Here we look at 9 sheets that contain sulfur. For each one, the table gives the band gap, electron affinity and ionisation energy, calculated with PBEsol+D3 using GPAW. The atomic positions and cell shapes come from an earlier relaxation with PBE+D3(BJ).

\begin{tabular}{lrrrr}
\hline
crystal & form & band gap (eV) & electron affinity (eV) & ionisation energy (eV) \\
\hline
SnS2 & 2 layers & 1.5 & 5.19 & 6.7 \\
SiS2 & 2 layers & 3.1 & 3.36 & 6.5 \\
BiSbS3 & single layer & 1.1 & 4.93 & 6.1 \\
Ga3SeS2 & single layer & 2.2 & 3.90 & 6.1 \\
Sb2S3 & single layer & 1.3 & 4.71 & 6.0 \\
SnSeS & 3 layers & 0.8 & 5.23 & 6.0 \\
In2SeS & 2 layers & 1.1 & 4.91 & 6.0 \\
GaS & 4 layers & 1.6 & 4.09 & 5.7 \\
GeS2 & single layer & 1.4 & 4.21 & 5.6 \\
\hline
\end{tabular}

Comparing any two crystals in the table, the one with the larger band gap will usually have the smaller electron affinity. This is a general pattern rather than a rule without exceptions. SnS2 does not follow this pattern. Its band gap of 1.5 eV is larger than the 1.3 eV of Sb2S3, yet its electron affinity, 5.19 eV, is larger than that of Sb2S3 (4.71 eV). The crystal with the largest band gap is SiS2 (3.1 eV), and the one with the smallest band gap is SnSeS (0.8 eV).